Minimum direct gap and ionisation energy of films that contain aluminium

This section looks at 6 films that contain aluminium. For each of them, the minimum direct gap and ionisation energy were calculated with rVV10, using Quantum ESPRESSO. Before these calculations, the crystal structures were relaxed with PBEsol, which is another method.

```
crystal	crystal structure	film	minimum direct gap (eV)	ionisation energy (eV)
AlN(10-10)	wurtzite	5.4 Å	2.54	5.82
Al2InP3(100)	I-4m2	7.9 Å	1.76	5.60
AlAs(110)	–	8 Å, As at the surface	1.66	5.45
Al2AsP(110)	–	8 Å, P at the surface	1.65	5.63
Al2CS(11-20)	R3m	6.9 Å	1.23	4.97
Al2SbAs(110)	–	8 Å, Sb at the surface	0.93	4.79
```

When the crystals are compared, those with a larger minimum direct gap usually also show a higher ionisation energy, though there may be exceptions. Al2InP3(100) departs from this tendency: its minimum direct gap is larger than that of Al2AsP(110) (1.76 eV against 1.65 eV), yet its ionisation energy is lower (5.60 eV against 5.63 eV). AlN(10-10) has the largest minimum direct gap in the table (2.54 eV), while the smallest minimum direct gap belongs to Al2SbAs(110) (0.93 eV).